# Results for crystals that contain silicon: formation energies

We calculated formation energies for 11 crystals that contain silicon. The runs used PBEsol in Quantum ESPRESSO 7.5. Results are in the table. Unlike the other columns, mean atomic mass is not a calculated value. It is set by the formula.

```
crystal             formation energy (eV/atom)  mean atomic mass (u)
HfMoSi (Ima2)                          -0.5887                100.84
Ta2NiPtSi4 (Pm)                        -0.4855                 91.00
La2AlSi (Amm2)                         -0.5812                 83.22
WMoSi4 (Cmmm)                          -0.5259                 65.36
Y2InPdSi4 (P4/mmm)                     -0.4456                 63.92
SiAs2 (Pa-3)                           -0.0136                 59.31
Co2NiSiGe2 (P3m1)                      -0.1879                 58.32
FeRuSiP (Pm)                           -0.6211                 53.99
SiGe (C2/m)                             0.0136                 50.36
Si4SnC3 (P3m1)                          0.3778                 33.39
ZrSi4GeN8 (C2/m)                       -0.8456                 27.73
```

Si4SnC3 has the highest formation energy in the table, at 0.3778 eV/atom. ZrSi4GeN8 has the lowest, at -0.8456 eV/atom. There is no clear trend between the formation energy and the mean atomic mass here.